Density of states near the Fermi level and work function of films with (001) faces

Here you find 7 films with (001) faces with their density of states near the Fermi level and work function, all calculated with PBEsol using VASP 6.6.1. Before these calculations, I relaxed the crystal structures with a different method, LDA.

| crystal | crystal structure | film | DOS within 0.2 eV of the Fermi level (states/eV per atom) | work function (eV) |
|---|---|---|---|---|
| RhRu2(001) | C2/c | 4.2 Å | 1.37 | 5.202 |
| VSi2(001) | Fddd | 12.5 Å | 0.73 | 4.258 |
| Ni3Sn2Sb2(001) | C2/m | 10.1 Å | 0.53 | 4.239 |
| RhSn(001) | P2_13 | 10.2 Å | 0.52 | 4.449 |
| Lu2Hf3Ge10(001) | – | 9 Å, Lu at the surface | 0.47 | 3.884 |
| HfGe2(001) | – | 9 Å, Hf at the surface | 0.35 | 4.281 |
| Be3Cu(001) | C2/m | 12.8 Å | 0.18 | 4.580 |

In this table, density of states near the Fermi level and work function are not related in any clear way.